Films that contain mercury: band gap, surface energy, ionisation energy and electron affinity

Shown below are 17 films that contain mercury with their band gap, surface energy, ionisation energy and electron affinity. All values were calculated with PBEsol using GPAW.

| crystal | crystal structure | film | band gap (eV) | surface energy (J/m²) | ionisation energy (eV) | electron affinity (eV) |
|---|---|---|---|---|---|---|
| Mg3HgTe3S(11-20) | P3m1 | 6.7 Å | 1.93 | 0.3 | 5.51 | 3.6 |
| Mg3HgTe2S2(11-20) | P3m1 | 8.6 Å | 1.86 | 0.3 | 5.53 | 3.7 |
| Zn5HgTe6(010) | Cm | 6.5 Å | 1.42 | 0.3 | 5.15 | 3.7 |
| Zn2HgTe2Se(100) | Imm2 | 4.3 Å | 1.59 | 0.2 | 5.35 | 3.8 |
| Hg2TeS(11-20) | P3m1 | 4.4 Å | 1.58 | 0.1 | 5.37 | 3.8 |
| Hg5Te4S(100) | Imm2 | 4.5 Å | 1.33 | 0.1 | 5.12 | 3.8 |
| Hg2AsI(11-20) | R3m | 9.0 Å | 1.36 | 0.1 | 5.24 | 3.9 |
| Zn3HgS4(010) | Cm | 5.8 Å | 2.15 | 0.4 | 6.07 | 3.9 |
| ZnHgS2(11-20) | R3m | 4.0 Å | 1.88 | 0.3 | 5.89 | 4.0 |
| Zn2HgSeS2(100) | Imm2 | 5.9 Å | 1.64 | 0.4 | 5.73 | 4.1 |
| MgHgTeSe(11-20) | P3m1 | 8.9 Å | 1.32 | 0.2 | 5.71 | 4.4 |
| MgHgSe2(11-20) | R3m | 8.6 Å | 1.39 | 0.3 | 5.83 | 4.4 |
| MgCd2HgSe4(010) | Cm | 10.7 Å | 1.27 | 0.3 | 5.72 | 4.5 |
| Hg2TeSe(110) | Pmc2_1 | 11.6 Å | 0.38 | 0.2 | 5.08 | 4.7 |
| HgSe(10-10) | wurtzite | 7.5 Å | 0.57 | 0.2 | 5.30 | 4.7 |
| Cd3Hg3TeSe2S3(10-10) | P31m | 12.8 Å | 0.78 | 0.2 | 5.54 | 4.8 |
| HgS(110) | zinc blende | 18.7 Å | 0.22 | 0.3 | 5.50 | 5.3 |

Of the crystals in the table, Zn3HgS4(010) has the largest band gap at 2.15 eV, and HgS(110) has the smallest, at 0.22 eV. The electron affinity and the band gap broadly move in opposite directions: where the electron affinity is larger, the band gap is mostly smaller.

Zn3HgS4(010) and Zn5HgTe6(010) go against this tendency. The electron affinity of Zn3HgS4(010) is larger (3.9 eV against 3.7 eV), while its band gap is larger: 2.15 eV against 1.42 eV. The same holds for Zn2HgSeS2(100) and Hg5Te4S(100): although Zn2HgSeS2(100) has a larger electron affinity, 4.1 eV compared with 3.8 eV, its band gap (1.64 eV) is larger than that of Hg5Te4S(100) (1.33 eV). The 5 crystals that contain zinc have a mean band gap of 1.74 eV, compared with 1.17 eV for the others.